**Results for crystals of three elements: effective electron mass and band gap**

In SIESTA, we ran vdW-DF-C09 calculations on 8 crystals of three elements. The table holds the resulting effective electron mass and band gap. For the structure relaxation, rev-vdW-DF2 was used, which is not the method behind the values shown here. Unlike the other columns, the mean atomic mass comes straight from the formula and not from the calculations.

```
crystal,electron mass (mₑ),band gap (eV),mean atomic mass (u)
SnBi4Te7 (P-3m1),0.11,0.36,154
Ge2TeSe (Pmc2_1),0.23,0.40,88
MoTeSe (Cm),0.59,0.58,101
Sn2SeS (Pmn2_1),0.17,0.65,87
Ga2PCl (P-6m2),0.72,0.82,51
InBN2 (Amm2),0.45,1.02,38
WMoO6 (Pmc2_1),0.77,1.25,47
Al3B5N8 (Imm2),0.84,2.40,15
```

Of all crystals in the table, Al3B5N8 has the largest band gap (2.40 eV), and SnBi4Te7 has the smallest band gap (0.36 eV). On the whole, the mean atomic mass falls as the band gap rises: where the band gap is larger, the mean atomic mass is mostly lower.

MoTeSe and Ge2TeSe go against this tendency. The band gap is 0.58 eV for MoTeSe and 0.40 eV for Ge2TeSe, so it is larger for MoTeSe, but the mean atomic mass of MoTeSe is higher: 101 u compared with 88 u. Averaged over the 3 crystals that contain tellurium, the band gap comes to 0.45 eV. The other crystals average 1.23 eV.